**Table of maximum zone-centre phonon frequency without LO shift, bulk modulus, longitudinal speed of sound and minimum optical phonon frequency for crystals of space group C2/m that contain oxygen**

Below are 16 crystals of space group C2/m that contain oxygen, each with its maximum zone-centre phonon frequency without LO shift, bulk modulus, longitudinal speed of sound and minimum optical phonon frequency as calculated with MACE-MPA-0 in MACE.

```
crystal     max. phonon at Γ, no LO shift (cm⁻¹)  bulk modulus (GPa)  longitudinal speed of sound (km/s)  min. optical phonon at Γ (cm⁻¹)
Zr3Si2O10                                 933.96               77.42                               5.639                            51.31
TiRu3O8                                   634.81              215.00                               7.037                           -71.61
Ta3NbO8                                   620.69              233.09                               6.155                          -141.36
Mg2CdHg3O6                                635.95               86.54                               3.892                            64.40
Mn4CdO8                                   528.38               93.77                               5.460                            69.76
Li2ZrNiO4                                 551.19               91.53                               5.896                           124.41
GaBiO3                                    618.46               99.93                               4.421                            39.75
Ti3VO8                                    740.39              197.87                               8.828                           -75.59
AlInCu2O4                                 653.78              140.66                               6.111                            81.26
ZrHf2VO8                                  639.59              241.29                               6.657                           -78.45
HfCdCu2O4                                 701.23              101.17                               4.513                            49.56
NaSn2BiO6                                 688.66               47.94                               3.907                           -73.93
Sr2NbRuO6                                 679.93              152.84                               6.032                            53.25
Sr2HfSnO6                                 734.14              149.94                               6.134                            74.20
Mg4ZnO5                                   545.87              152.03                               8.302                           136.02
LuYSi2O7                                 1049.99              142.07                               6.741                            62.35
```

The bulk modulus ranges from 47.94 GPa for NaSn2BiO6 up to 241.29 GPa for ZrHf2VO8. Crystals with a higher bulk modulus mostly have a higher longitudinal speed of sound too. Mg4ZnO5 and Ta3NbO8 are one counterexample. The bulk modulus of Ta3NbO8 (233.09 GPa) is higher than that of Mg4ZnO5 (152.03 GPa), but the longitudinal speed of sound of Ta3NbO8 (6.155 km/s) is lower than that of Mg4ZnO5 (8.302 km/s). The bulk modulus of Sr2HfSnO6 is 149.94 GPa, that of Mg4ZnO5 152.03 GPa, close to each other. Yet the longitudinal speed of sound is 6.134 km/s for Sr2HfSnO6 and 8.302 km/s for Mg4ZnO5. Averaged over the 3 crystals that contain cadmium, the bulk modulus is 93.83 GPa. Over the remaining ones it is 149.35 GPa. A word on the phonon table. Negative values mark imaginary frequencies, and a structure with an imaginary frequency is not stable in this form.